Elemental crystals compared by product of resistivity and mean free path and Drude plasma energy

The table lists product of resistivity and mean free path and Drude plasma energy for 7 elemental crystals. All values were calculated with LAK in VASP. The structures were relaxed beforehand with PBE.

```
crystal	structure	resistivity × mean free path (×10⁻¹⁶ Ω m²)	Drude plasma energy (eV)
V	bcc	3.710	7.883
Ta	bcc	4.623	8.454
Al	fcc	5.382	12.327
Fe	bcc	6.481	7.465
Mo	bcc	6.514	8.472
Ag	fcc	8.636	9.264
Li	bcc	9.445	7.180
```

Here the product of resistivity and mean free path of a crystal does not help to predict its Drude plasma energy. No crystal in the table exceeds Li in product of resistivity and mean free path, at 9.445 ×10⁻¹⁶ Ω m². None falls below V, at 3.710 ×10⁻¹⁶ Ω m².